# Calculated formation energy, density and mean nearest-neighbour distance of crystals of four elements

The table collects calculated formation energy, density and mean nearest-neighbour distance for 9 crystals of four elements. The method was r2SCAN, and the unnamed program.

```json
[
  {"crystal": "Ba2YCu3O7", "structure": "Pmmm", "formation energy (eV/atom)": -2.0546, "density (g/cm³)": 6.44, "mean nearest-neighbour distance (Å)": 2.0726},
  {"crystal": "Sr3Ti2RuO9", "structure": "P4/mmm", "formation energy (eV/atom)": -2.9905, "density (g/cm³)": 5.57, "mean nearest-neighbour distance (Å)": 2.1103},
  {"crystal": "AlCuWMo", "structure": "F-43m", "formation energy (eV/atom)": 0.1550, "density (g/cm³)": 10.53, "mean nearest-neighbour distance (Å)": 2.6671},
  {"crystal": "Al6CoNiRu", "structure": "P3m1", "formation energy (eV/atom)": -0.3279, "density (g/cm³)": 4.56, "mean nearest-neighbour distance (Å)": 2.4391},
  {"crystal": "Ag2AuPdSn2", "structure": "P4/nmm", "formation energy (eV/atom)": -0.1445, "density (g/cm³)": 10.77, "mean nearest-neighbour distance (Å)": 2.7524},
  {"crystal": "Al5In2AsP6", "structure": "Cm", "formation energy (eV/atom)": -0.6149, "density (g/cm³)": 3.34, "mean nearest-neighbour distance (Å)": 2.3974},
  {"crystal": "Ta2VRu2N5", "structure": "P-6m2", "formation energy (eV/atom)": -0.4231, "density (g/cm³)": 11.16, "mean nearest-neighbour distance (Å)": 2.1011},
  {"crystal": "ZnAlPSe", "structure": "R3m", "formation energy (eV/atom)": -0.7885, "density (g/cm³)": 3.91, "mean nearest-neighbour distance (Å)": 2.3709},
  {"crystal": "Ba2Mn2As2O", "structure": "P6_3/mmc", "formation energy (eV/atom)": -1.4446, "density (g/cm³)": 5.34, "mean nearest-neighbour distance (Å)": 2.5004}
]
```

By and large, formation energy and mean nearest-neighbour distance rise together in this table, with a higher formation energy usually meaning a larger mean nearest-neighbour distance. An exception is Ta2VRu2N5: its formation energy is higher than that of Ba2Mn2As2O (-0.4231 eV/atom against -1.4446 eV/atom), yet its mean nearest-neighbour distance is smaller (2.1011 Å against 2.5004 Å). It should be borne in mind that such calculations say nothing about whether each of these crystals can be prepared. Some are known only on paper.